**Computed band gaps of crystals that contain calcium**

We calculate the band gaps of 6 crystals that contain calcium with r2SCANh in the unnamed code and collect the values in the table below. Before these calculations, LDA relaxes the crystal structures. The mean atomic mass does not come from the calculations. It follows from the formula.

```
crystal     structure  mean atomic mass (u)  band gap (eV)
SrCaPb2O6       I-42m                  63.8          1.131
SrCaZrTiO6    P-42_1m                  36.3          3.439
SrCaSn2O6       I-42m                  46.1          4.038
SrCaZrTiO6      P-42c                  36.3          4.172
SrCaZrTiO6        I-4                  36.3          4.269
Ca2ZrTiO6        I4/m                  31.5          4.297
```

- Of all entries, Ca2ZrTiO6 reaches the largest band gap (4.297 eV), while SrCaPb2O6 stays at the smallest (1.131 eV).
- The mean atomic mass and the band gap largely move in opposite directions.
- SrCaSn2O6 and SrCaZrTiO6 (P-42_1m) go against this tendency: SrCaSn2O6 has the higher mean atomic mass (46.1 u against 36.3 u), yet its band gap is larger (4.038 eV against 3.439 eV).